We calculated the band gaps of 11 crystals of space group Imm2 that contain tellurium at the r2SCAN level with VASP. The values are listed in the table below. Prior to these calculations, the geometries were optimised with PBE. Unlike the other columns, the mean atomic mass is obtained from the formula alone and not from the calculations.

```
crystal    band gap (eV)  mean atomic mass (u)
Hg3Te2Se           0.000                 156.0
Pb3TeSeS           0.738                 143.4
BiSbTe2Se          0.000                 133.0
Cd3Te2Se           0.910                 111.9
Zn2CrTe3           0.000                  94.3
MnCrTe2            0.000                  90.5
RbK3Te4Se          1.006                  88.0
Cu2Te              0.000                  84.9
Zn3TeSeS           1.488                  72.5
Zn5TeSe3S          1.471                  72.3
Mg3TeSeS           2.455                  51.9
```

On the whole, the mean atomic mass tends to be lower where the band gap is larger. The trend does not hold for Cd3Te2Se and Cu2Te. The band gap is larger for Cd3Te2Se (0.910 eV) than for Cu2Te (0.000 eV), but the mean atomic mass of Cd3Te2Se, 111.9 u, is higher than the 84.9 u of Cu2Te.